Crystals that contain oxygen, net spin moments per atom

Here are 14 crystals that contain oxygen. Their net spin moments per atom were calculated with PBE+U in VASP. The mean atomic mass is not a computed result, it follows from the formula.

```
crystal      structure  net moment per atom (μB)  mean atomic mass (u)
LuMn3Cr4O12       Im-3                      1.20                    37
BaMn4O8           I4/m                      1.08                    37
Mn3P2O10        P2_1/c                      0.73                    26
Zn3Cr4O6F6       I-43m                      0.63                    32
Ba2SrMn2O7      I4/mmm                      0.57                    49
Li4AlNi3O8        R-3m                      0.19                    22
Mn2Pb3O6          R-3c                      0.18                    75
Na4V3MnO8          P-1                      0.12                    27
Ba6Y2Cr4O15         C2                      0.00                    54
CrPdAsO4          C2/c                      0.00                    42
ZrVFeO6           C2/m                      0.00                    33
Li6CrO5           Fmm2                      0.00                    14
RbK2MnO3          C2/m                      0.00                    38
VAg5HgO6         P-31c                      0.00                    68
```

Averaged over the 7 crystals that contain manganese, the net spin moment per atom is 0.55 μB, against 0.12 μB for the rest. The mean atomic mass says little about the net spin moment per atom here.